Calculated volume per atom and formation energy for crystals that contain oxygen

Calculations with SevenNet-0 in SevenNet gave the volume per atom and formation energy of the 19 crystals that contain oxygen listed here. The column for mean atomic mass was derived from the chemical formula, not calculated.

```
crystal     structure  mean atomic mass (u)  volume per atom (Å³)  formation energy (eV/atom)
InCuO2           P3m1                    53                14.231                      -0.907
Na2Li2I2O      I4/mmm                    47                22.782                      -1.408
Ge3SnO8          Pmmm                    39                10.496                      -1.620
Ga2CdO4        spinel                    45                11.944                      -1.668
MgZnSn2O6      Pmc2_1                    42                11.453                      -1.789
CaAg2SiO4       I-42m                    43                13.820                      -1.811
TaNbAs2O10       P4mm                    42                13.509                      -1.962
BaSnO3           R-3c                    61                14.685                      -2.228
Mg5Zn2O7         C2/m                    26                 9.779                      -2.339
Sr2ZrPbO6      P4/mmm                    57                15.223                      -2.434
LiNbO3            R3c                    30                11.136                      -2.512
LiAlO2           P3m1                    16                10.413                      -2.528
KHf2InO6       P4/mmm                    61                13.858                      -2.542
HfSi2SnO8        Fmm2                    40                23.619                      -2.551
Rb2Hf2O5       P4/mmm                    68                16.900                      -2.796
HfTiSi2O8       I-4m2                    34                10.523                      -2.998
Sc2AlGaO6       P-6m2                    28                10.970                      -3.018
LaPO4        I4_1/amd                    39                14.040                      -3.069
Sr2ZrTiO6        Pmm2                    41                13.836                      -3.192
```

The largest volume per atom was found for HfSi2SnO8, at 23.619 Å³. The smallest volume per atom belonged to Mg5Zn2O7, at 9.779 Å³. Crystals with a larger volume per atom mostly had a higher mean atomic mass as well. Against this tendency, the mean atomic mass of HfSi2SnO8 (40 u) was lower than that of KHf2InO6 (61 u), even though its volume per atom was larger (23.619 Å³ against 13.858 Å³). Although KHf2InO6 and LaPO4 were nearly matched in volume per atom (13.858 Å³ against 14.040 Å³), the mean atomic mass came out at 61 u for KHf2InO6 and 39 u for LaPO4.